Computed outward shift of the neighbours and defect formation energy for a set of palladium vacancies

Here we look at 13 palladium vacancies. Their outward shift of the neighbours and defect formation energy, as listed below, are results of calculations with SevenNet-0, performed in SevenNet 0.13.0.

<table>
<tr><th>crystal</th><th>crystal structure</th><th>defect</th><th>mean outward shift of neighbours (Å)</th><th>defect formation energy (eV)</th></tr>
<tr><td>PdSe2</td><td>Pa-3</td><td>Pd vacancy, cell of 23 atoms</td><td>0.133</td><td>0.9</td></tr>
<tr><td>TiPd3</td><td>Cu3Au type</td><td>Pd vacancy, cell of 31 atoms</td><td>-0.025</td><td>0.6</td></tr>
<tr><td>PdPt3Si4</td><td>Pm</td><td>Pd vacancy, cell of 31 atoms</td><td>-0.090</td><td>1.4</td></tr>
<tr><td>Ni2Pd</td><td>P-3m1</td><td>Pd vacancy, cell of 26 atoms</td><td>-0.030</td><td>1.1</td></tr>
<tr><td>Pd2PtIrSi4</td><td>Pm</td><td>Pd vacancy (next to 2 Pd, 2 Pt and 6 Si), cell of 31 atoms</td><td>-0.075</td><td>1.4</td></tr>
<tr><td>PdIr2</td><td>I4/mmm</td><td>Pd vacancy, cell of 26 atoms</td><td>-0.050</td><td>0.9</td></tr>
<tr><td>Li2CdPd</td><td>Heusler</td><td>Pd vacancy, cell of 31 atoms</td><td>-0.014</td><td>1.1</td></tr>
<tr><td>SrPd2As2</td><td>I4/mmm</td><td>Pd vacancy, cell of 24 atoms</td><td>-0.028</td><td>0.7</td></tr>
<tr><td>PdPtGe2</td><td>Pmn2_1</td><td>Pd vacancy, cell of 31 atoms</td><td>-0.084</td><td>1.1</td></tr>
<tr><td>LaPd5</td><td>P6/mmm</td><td>Pd vacancy (8-fold site), cell of 35 atoms</td><td>-0.111</td><td>0.4</td></tr>
<tr><td>PdTeSe</td><td>P3m1</td><td>Pd vacancy, cell of 26 atoms</td><td>0.322</td><td>1.1</td></tr>
<tr><td>Cu3Pd</td><td>P4/mmm</td><td>Pd vacancy, −2% biaxial strain in the (001) plane, cell of 31 atoms</td><td>-0.060</td><td>1.2</td></tr>
<tr><td>AlPd</td><td>CsCl type</td><td>Pd vacancy, cell of 31 atoms</td><td>-0.069</td><td>-0.4</td></tr>
</table>

We find no clear connection between defect formation energy and outward shift of the neighbours among these crystals. Among these crystals, the outward shift of the neighbours is largest for the Pd vacancy in PdTeSe and smallest for the Pd vacancy in LaPd5, with values of 0.322 Å and -0.111 Å respectively. Each defect is neutral, and its energy is taken relative to the pure elements, with which atoms are exchanged.